For 11 point defects in crystals that contain silicon, the defect formation energy and density of states near the Fermi level were calculated with LDA using GPAW and are given below.

```
crystal,crystal structure,defect,defect formation energy (eV),DOS within 0.4 eV of the Fermi level (states/eV per atom)
CoNiSi4,R-3m,"Ni-on-Si antisite (4-fold site), cell of 24 atoms",1.0,0.37
ZrHf2TiSi8,Pm,"Ti-on-Hf antisite (site 2 of 2), cell of 24 atoms",0.1,0.27
Co3NiSi8,Pm-3m,"Co vacancy, cell of 23 atoms",3.1,0.26
Ta5Si3,I4/mcm,"Ta-on-Si antisite (10-fold site), cell of 32 atoms",4.5,0.41
HfTiSi2,Pmc2_1,"Ti vacancy (site 1 of 2), cell of 31 atoms",3.5,0.42
La3Si3Sb,P-6m2,"C interstitial, cell of 29 atoms",1.4,0.53
ZrPtSi2,Pmma,"Zr vacancy, cell of 31 atoms",3.1,0.49
VPt2Si3,Pmc2_1,"Pt-on-V antisite, cell of 24 atoms",0.8,0.30
WSi2,I4/mmm,"Si-on-W antisite, cell of 27 atoms",3.4,0.23
Hf2Si,I4/mcm,"H interstitial, cell of 25 atoms",-0.9,0.41
CoSi2,fluorite,"Si-on-Co antisite, cell of 24 atoms",0.7,0.24
```

The defect formation energy varies without a discernible dependence on the density of states near the Fermi level. Defect energies are referenced to the pure elements as reservoirs for exchanged atoms, and all defects are neutral.